## Calculated density of states near the Fermi level and mean nearest-neighbour distance of films that contain phosphorus

This table gives calculated values of the density of states near the Fermi level and mean nearest-neighbour distance for 15 films that contain phosphorus. The calculations used PBEsol as implemented in VASP.

| crystal | crystal structure | film | DOS within 0.2 eV of the Fermi level (states/eV per atom) | mean nearest-neighbour distance (Å) |
|---|---|---|---|---|
| Sr2GaSnP2(100) | – | 9 Å, Ga at the surface | 0.257 | 2.5625 |
| Pd3As4P2(001) | – | 9 Å, P at the surface | 0.277 | 2.3295 |
| AlIn2P3(10-10) | P-3m1 | 9.8 Å | 0.278 | 2.5057 |
| Ni2P(10-10) | P-62m | 10.1 Å | 0.559 | 2.2019 |
| Ta2WPN2(10-10) | – | 9 Å, P at the surface | 0.562 | 2.1258 |
| LuScPCl(11-20) | R3m | 5.7 Å | 0.654 | 2.5832 |
| Fe2Ni2AsP(11-20) | R-3m | 7.4 Å | 0.670 | 2.2247 |
| LuYPCl(11-20) | R3m | 3.9 Å | 0.678 | 2.5872 |
| In6Sb4As5P5(11-20) | – | 10 Å, Sb at the surface | 0.680 | 2.6688 |
| Ni3As2P(10-10) | – | 9 Å, P at the surface | 0.694 | 2.3376 |
| Nb2MnCrP2(100) | Pmn2_1 | 5.3 Å | 0.863 | 2.3865 |
| CeRh2P2(100) | P4/nmm | 8.2 Å | 1.184 | 2.4363 |
| VNiP(110) | half-Heusler | 3.8 Å | 1.274 | 2.2766 |
| Co2P(010) | Pnma | 5.2 Å | 1.328 | 2.1806 |
| Ce2AsP(11-20) | R-3m | 4.1 Å | 3.466 | 2.7261 |

Of the crystals in the table, Ce2AsP(11-20) has the highest density of states near the Fermi level at 3.466 states/eV per atom, and Sr2GaSnP2(100) has the lowest, at 0.257 states/eV per atom. In this table, the density of states near the Fermi level and the mean nearest-neighbour distance show no clear relation to each other.